**Computed band gap, density and density of states near the Fermi level for crystals that contain selenium**

This table collects the band gap, density and density of states near the Fermi level of 8 crystals that contain selenium. Each value was calculated in SIESTA with PBE. The band gaps from PBE usually underestimate the measured ones.

| crystal | structure | band gap (eV) | density (g/cm³) | DOS within 0.2 eV of the Fermi level (states/eV per atom) |
|---|---|---|---|---|
| Ag2PSe | R-3m | 0.000 | 6.94 | 0.512 |
| HfSiSe4 | Cmmm | 0.000 | 5.96 | 0.188 |
| FeAgSeO | R3m | 0.000 | 6.89 | 0.801 |
| TaNbSe5 | Amm2 | 0.000 | 5.44 | 0.624 |
| TlCu2Se2 | I4/mmm | 0.000 | 7.28 | 0.533 |
| Ti4TeSe3 | P-6m2 | 0.000 | 6.20 | 0.697 |
| Zn3SeC | P3m1 | 0.000 | 6.13 | 0.060 |
| CaOsSeO2 | P4/mmm | 0.000 | 6.71 | 0.421 |

Knowing the density of a crystal in this table gives no clear indication of its density of states near the Fermi level. Ti4TeSe3 and Zn3SeC have nearly the same density, 6.20 g/cm³ and 6.13 g/cm³, but clearly different values of density of states near the Fermi level, 0.697 states/eV per atom and 0.060 states/eV per atom.